Calculated minimum direct gap, mean nearest-neighbour distance and density of crystals of space group R-3m

Set: 14 crystals of space group R-3m. Quantities: minimum direct gap, mean nearest-neighbour distance and density. Source: PBEsol calculations in VASP 6.6.1. The mean atomic mass was not computed in these runs. It is set by the composition.

```
crystal   mean atomic mass (u)  minimum direct gap (eV)  mean nearest-neighbour distance (Å)  density (g/cm³)
BaPbCl6                  69.65                    0.392                                2.640             4.11
NaTlO2                   64.84                    0.735                                2.344             7.98
Cu2S                     53.05                    0.777                                2.179             4.51
In2BrCl                  86.25                    0.890                                3.164             4.42
LuTlTe2                 158.64                    1.253                                3.105             8.23
Y2Al5N7                  29.34                    1.373                                2.121             4.88
MgTiN2                   25.05                    1.419                                2.102             4.30
Sc2O3                    27.58                    2.318                                1.897             2.14
BP                       20.89                    2.346                                1.860             2.99
RbIF2                    62.59                    2.686                                2.264             4.28
NaTlF2                   66.34                    2.825                                2.458             6.78
LuSF                     75.34                    3.020                                2.470             6.96
Li5BrCl4                 25.64                    5.114                                2.557             2.52
TlPF6                    43.67                    6.277                                1.810             4.84
```

Of all entries, In2BrCl shows the largest mean nearest-neighbour distance, 3.164 Å. At the other end is TlPF6, with 1.810 Å. A higher mean atomic mass usually goes with a larger mean nearest-neighbour distance in this table.

Not all pairs follow the trend. Cu2S has a higher mean atomic mass than Li5BrCl4 (53.05 u vs. 25.64 u). Its mean nearest-neighbour distance is smaller, though: 2.179 Å vs. 2.557 Å. The same break in the trend appears for TlPF6 and MgTiN2. The mean atomic mass of TlPF6 (43.67 u) is higher than that of MgTiN2 (25.05 u). Even so, the mean nearest-neighbour distance of TlPF6 (1.810 Å) is smaller than that of MgTiN2 (2.102 Å).